Calculated mean nearest-neighbour distance and density, crystals of two elements

We calculate mean nearest-neighbour distance and density for 13 crystals of two elements with PBEsol, running VASP, and list the results below. We take the mean atomic mass from the formula, not from the calculations.

```
crystal,mean nearest-neighbour distance (Å),mean atomic mass (u),density (g/cm³)
Si5Ge (P-6m2),2.36,36,2.89
Ge3P4 (I-43d),2.35,49,4.13
ZrO2 (I4_1/amd),2.07,41,4.80
Nb2O5 (Cm),1.92,38,4.98
Se3S (Im-3m),2.73,67,5.48
Al4Rh3 (I4/mmm),2.53,60,6.78
Zr2N (rutile),2.25,65,6.90
In3Cu (P3m1),2.90,102,7.82
Zn11Co2 (I-43m),2.51,64,8.18
Ga2Au (antifluorite),2.63,112,9.92
NbMo3 (Immm),2.72,95,9.99
Ru2Mo (CdI2 type),2.59,99,11.56
Hf2Ta (P3m1),2.87,179,14.88
```

We see a general tendency for a higher mean atomic mass to go with a larger mean nearest-neighbour distance. ZrO2 and Si5Ge do not fit the tendency. With the higher mean atomic mass (41 u against 36 u), ZrO2 still has the smaller mean nearest-neighbour distance (2.07 Å against 2.36 Å).